Calculations with PBE+D3(BJ), run in VASP 6.6.1, gave the minimum direct gaps of 11 crystals of space group Pmm2 that contain oxygen, which are listed in the table. The mean atomic mass was taken from the chemical formula and was not calculated. The results did not tell us which of these crystals can actually be made, and some of them have so far existed only on paper.

```
crystal    mean atomic mass (u)  minimum direct gap (eV)
BNO2                      14.20                     0.36
Zr2SiGeO8                 34.26                     1.68
HfTi2GeO8                 39.57                     2.29
HfTiGe2O8                 41.63                     2.11
ZrHfGe2O8                 45.25                     1.08
ScBiO3                    60.39                     1.18
CdSnO2                    65.78                     0.34
YBiO3                     69.18                     1.79
ZrHfTeO3                  74.22                     1.30
Sn3PbO4                   78.42                     1.81
LaBiO3                    79.18                     1.76
```

The largest minimum direct gap in the table was found for HfTi2GeO8 (2.29 eV), the smallest minimum direct gap for CdSnO2 (0.34 eV). The values did not reveal any clear link between the minimum direct gap and the mean atomic mass. For ScBiO3 1.18 eV, YBiO3 1.79 eV, LaBiO3 1.76 eV, which differed only in one element taken from further down the same group, the minimum direct gap did not rise or fall consistently.